Calculated values of density and formation energy for 10 crystals of space group I-4m2 that contain oxygen follow. Method: MACE-MPA-0+D3(BJ), program: MACE. The mean atomic mass is not a calculated result. It follows from the formula.

```
crystal	mean atomic mass (u)	density (g/cm³)	formation energy (eV/atom)
YTaO4	55.6	6.17	-3.386
ScTaO4	48.3	6.03	-3.384
ScTaSi2O8	34.2	5.36	-3.162
LaTaSi2O8	42.0	5.86	-3.080
HfSi2GeO8	36.3	5.96	-2.731
ZrHfSiPbO8	52.7	6.98	-2.708
ZrGeO4	38.0	4.94	-2.590
NbSi2BiO8	40.5	5.70	-2.494
HfSiGeSnO8	43.8	6.38	-2.402
BaCaCu4O4	49.6	5.54	-1.426
```

- Of all entries, BaCaCu4O4 reaches the highest formation energy (-1.426 eV/atom), while YTaO4 has the lowest (-3.386 eV/atom).
- Knowing the formation energy of an entry says little about its density in this table.
- The 4 crystals that contain tantalum have a mean formation energy of -3.253 eV/atom, the others one of -2.392 eV/atom.

These results say nothing about whether each crystal can be made. Some exist only on paper so far.